## Calculated formation energy, density and mean nearest-neighbour distance for crystals of space group I-4m2

We ran MACE-MPA-0 calculations in MACE 0.3.16 for 11 crystals of space group I-4m2, and the table shows the resulting formation energy, density and mean nearest-neighbour distance. Unlike the other columns, the mean atomic mass is worked out from the formula alone.

```
crystal    formation energy (eV/atom)  density (g/cm³)  mean nearest-neighbour distance (Å)  mean atomic mass (u)
Zn3SeS2                        -0.776            4.401                                 2.39                  56.5
TiNbO4                         -2.904            4.531                                 2.01                  34.1
VAlAs2Br2                      -0.334            4.671                                 2.52                  64.6
Ga3SbAs2                       -0.265            5.180                                 2.53                  80.1
Cd5TeSe4                       -0.601            5.301                                 2.72                 100.6
ZrHfTi2O8                      -3.322            5.444                                 1.87                  41.1
CaCdCoAs2                      -0.272            5.866                                 2.73                  72.3
ZrHfO4                         -3.620            6.311                                 2.09                  55.6
Ga3Bi2P                        -0.068            6.420                                 2.59                 109.7
TlAgSe2                         0.017            7.538                                 2.79                 117.5
NiCu2Ag                         0.139            9.226                                 2.65                  73.4
```

If you sort by formation energy, NiCu2Ag comes out on top with 0.139 eV/atom, while ZrHfO4 sits at the bottom with -3.620 eV/atom. Crystals with a higher mean atomic mass tend to have a higher formation energy as well, though not in every case. One exception is Cd5TeSe4. Its mean atomic mass is higher than that of CaCdCoAs2 (100.6 u against 72.3 u), yet its formation energy is lower (-0.601 eV/atom against -0.272 eV/atom). Of the crystals in the table, 3 contain oxygen. Their mean formation energy is -3.282 eV/atom, while the rest average -0.270 eV/atom.